**Mean nearest-neighbour distance, density and formation energy of crystals that contain tin**

For 10 crystals that contain tin, we calculated mean nearest-neighbour distance, density and formation energy with PBE in GPAW. The results are in the table.

| crystal | mean nearest-neighbour distance (Å) | density (g/cm³) | formation energy (eV/atom) |
|---|---|---|---|
| SiSn (Pmma) | 2.5403 | 4.41 | 0.16 |
| Si5GeSn2 (Pm) | 2.4266 | 3.84 | 0.10 |
| SiGe3Sn2 (Cmc2_1) | 2.5120 | 4.98 | 0.05 |
| Ge2Sn (Imm2) | 2.5648 | 5.25 | 0.03 |
| Ru4SiSn3 (R3) | 2.5350 | 9.90 | -0.11 |
| YMn6Ge4Sn2 (P-6m2) | 2.6528 | 7.69 | -0.20 |
| GeSnTeSe (P4/mmm) | 3.0058 | 5.99 | -0.21 |
| Sn4O5 (I4/m) | 2.2214 | 6.14 | -0.97 |
| MoSnO4 (Cmmm) | 2.0460 | 6.36 | -1.65 |
| Ba3Zr2SnO9 (Cmmm) | 2.2692 | 6.37 | -2.93 |

In most cases, the crystal with the higher formation energy has the lower density. The trend fails for Ru4SiSn3 and Sn4O5. Ru4SiSn3 has the higher formation energy of the two, -0.11 eV/atom against -0.97 eV/atom. Still, its density is higher, at 9.90 g/cm³ against 6.14 g/cm³.